### Films with (110) faces: minimum direct gap, electron affinity and ionisation energy

The minimum direct gap, electron affinity and ionisation energy given here for 13 films with (110) faces are computed values. They come from PBEsol calculations carried out with GPAW.

| crystal | crystal structure | film | minimum direct gap (eV) | electron affinity (eV) | ionisation energy (eV) |
|---|---|---|---|---|---|
| BP(110) | zinc blende | 19.2 Å | 1.4 | 5.2 | 5.474 |
| CaV2O6(110) | C2/m | 10.3 Å | 2.6 | 4.8 | 7.388 |
| GaP(110) | zinc blende | 9.7 Å | 1.6 | 4.5 | 5.357 |
| Cd3SeS2(110) | Cmc2_1 | 12.6 Å | 1.5 | 4.4 | 5.958 |
| CdSnAs2(110) | I-42d | 8.6 Å | 0.7 | 4.3 | 4.947 |
| BN(110) | zinc blende | 10.2 Å | 3.0 | 4.3 | 6.666 |
| Pb3TeSe2(110) | P2/m | 11.4 Å | 0.4 | 4.3 | 4.656 |
| GaAs(110) | zinc blende | 14.1 Å | 0.9 | 4.2 | 4.928 |
| Pb3Te2Se(110) | I4/mmm | 9.5 Å | 0.6 | 3.9 | 4.463 |
| Sn(110) | Ia-3 | 5.6 Å, H-capped | 1.0 | 3.8 | 4.786 |
| ZnTe(110) | zinc blende | 12.9 Å | 1.7 | 3.5 | 5.141 |
| CaTe(110) | rock salt | 6.7 Å | 0.9 | 3.0 | 3.949 |
| CaSe(110) | rock salt | 6.2 Å | 1.2 | 2.8 | 3.996 |

There is a tendency for ionisation energy and minimum direct gap to move in the same direction. Crystals with a higher ionisation energy mostly show a larger minimum direct gap. CdSnAs2(110) and CaSe(110) run against this trend. CdSnAs2(110) has the higher ionisation energy (4.947 eV against 3.996 eV). Yet its minimum direct gap is smaller, at 0.7 eV against 1.2 eV. Of all crystals listed, BN(110) has the largest minimum direct gap (3.0 eV). Pb3TeSe2(110) has the smallest minimum direct gap (0.4 eV).